# Calculated maximum shift of a host atom and outward shift of the neighbours of indium vacancies in crystals that contain sulfur

Listed below are the calculated maximum shift of a host atom and outward shift of the neighbours of 8 indium vacancies in crystals that contain sulfur. All values come from MACE-MPA-0+D3(BJ) calculations carried out in MACE.

```
crystal      crystal structure                                                defect  max. shift of a host atom (Å)  mean outward shift of neighbours (Å)
GaIn3Se3S                 P3m1  In vacancy (next to 1 In and 3 Se), cell of 31 atoms                            1.2                                 -0.77
GaInS2                     R3m                          In vacancy, cell of 27 atoms                            1.6                                  0.21
Ga4In4Se5S3                 Pm  In vacancy (next to 1 Ga and 3 Se), cell of 31 atoms                            1.4                                 -0.45
In4Se3S                   P3m1            In vacancy (site 2 of 4), cell of 31 atoms                            1.3                                 -0.77
Ga3InSe2S2                P3m1                          In vacancy, cell of 31 atoms                            1.6                                 -0.34
InS                      P-6m2            In vacancy (site 1 of 2), cell of 31 atoms                            1.5                                 -0.36
Zn2In2S5                     –     In vacancy (4-fold site), sheet, cell of 35 atoms                            0.5                                 -0.35
In4TeSe2S                 P3m1            In vacancy (site 2 of 4), cell of 31 atoms                            1.5                                  0.18
```

As a general tendency, the maximum shift of a host atom is larger where the outward shift of the neighbours is larger. An exception is found in the In vacancy in Zn2In2S5 and the In vacancy in Ga4In4Se5S3: although the outward shift of the neighbours of the In vacancy in Zn2In2S5 is larger (-0.35 Å against -0.45 Å), its maximum shift of a host atom is smaller than that of the In vacancy in Ga4In4Se5S3 (0.5 Å against 1.4 Å).